Results for point defects in crystals that contain platinum: change in volume per atom and distance to the site's neighbours

Here we report calculated change in volume per atom and distance to the site's neighbours for 12 point defects in crystals that contain platinum. All values come from PBE+D3(BJ) calculations run in VASP.

```
crystal      crystal structure                                                              defect  change in volume (%)  mean distance to neighbours (Å)
PtSnSe4                  P-3m1                                                             6.25% P                  -2.2                             2.40
ZrPtTeSe3                 P3m1                                           S-doped, cell of 24 atoms                  -1.8                             2.40
PtSn2S6                  P-3m1                                          As-doped, cell of 36 atoms                  -0.7                             2.48
PtTeSe                    P3m1                                          Rh-doped, cell of 27 atoms                  -0.5                             2.57
PtTe                      R-3m                                          Pd-doped, cell of 28 atoms                  -0.1                             2.66
PdPtTe2                    R3m                                          Bi-doped, cell of 28 atoms                   0.4                             2.70
Pt3Se4S2                 P-3m1                                          Cl-doped, cell of 36 atoms                   0.5                             2.55
PtSe2                CdI2 type  Sb-doped, −2% biaxial strain in the (0001) plane, cell of 27 atoms                   0.8                             2.64
PtTeS                     P3m1                                           I-doped, cell of 27 atoms                   0.8                             2.70
PtSnSe2S2                 P3m1                                          Cl-doped, cell of 24 atoms                   1.5                             2.77
HfPt2Te3Se3               P3m1                                          La-doped, cell of 36 atoms                   1.5                             3.05
PtSnS4                    P2/m                    25% As, −2.25% biaxial strain in the (001) plane                   2.9                             2.70
```

On the whole, the change in volume per atom rises with the distance to the site's neighbours. Bi-doped PdPtTe2 and Sb-doped PtSe2 run against this pattern. Bi-doped PdPtTe2 has the larger distance to the site's neighbours (2.70 Å vs. 2.64 Å), and still its change in volume per atom, 0.4 %, is smaller than the 0.8 % found for Sb-doped PtSe2.